Comparing Young's modulus and volume per atom in crystals of three elements

Using UPET with PET-OMat-S, the Young's modulus and volume per atom were calculated for 14 crystals of three elements. The table below shows what came out. Unlike the other columns, the mean atomic mass needs no calculation of this kind. We can work it out from the formula alone.

\begin{tabular}{lrrrr}
\hline
crystal & structure & Young's modulus (GPa) & volume per atom (Å³) & mean atomic mass (u) \\
\hline
MnAlCo2 & P4/mmm & 248 & 11.5 & 50 \\
Ti3Cu2Mo & P-3m1 & 96 & 14.9 & 61 \\
TaNbV & Imma & 122 & 17.0 & 108 \\
Mn2FeCo & F-43m & 164 & 11.3 & 56 \\
Ti3CrN4 & P-6m2 & 384 & 9.4 & 31 \\
NiPdSn2 & P2\_1/m & 75 & 18.6 & 101 \\
ZnCdSe2 & P3m1 & 51 & 26.7 & 84 \\
YScIr4 & F-43m & 230 & 17.5 & 150 \\
NbV3O8 & P2/m & 239 & 11.0 & 31 \\
Hf2Nb4C3 & C2/m & 174 & 14.9 & 85 \\
Pb7Te6Se & C2/m & 46 & 34.7 & 164 \\
Al4CuIr & P4/mmm & 125 & 17.0 & 61 \\
NiCuIr & P3m1 & 250 & 12.7 & 105 \\
CoNiPd4 & P4/nmm & 170 & 13.9 & 91 \\
\hline
\end{tabular}

The crystal with the highest Young's modulus is Ti3CrN4 (384 GPa), and the one with the lowest Young's modulus is Pb7Te6Se (46 GPa). Comparing any two crystals in the table, the one with the larger volume per atom will usually have the lower Young's modulus. This is a general pattern rather than a rule without exceptions. YScIr4 does not follow this pattern. Its volume per atom of 17.5 Å³ is larger than the 14.9 Å³ of Ti3Cu2Mo, yet its Young's modulus, 230 GPa, is higher than that of Ti3Cu2Mo (96 GPa).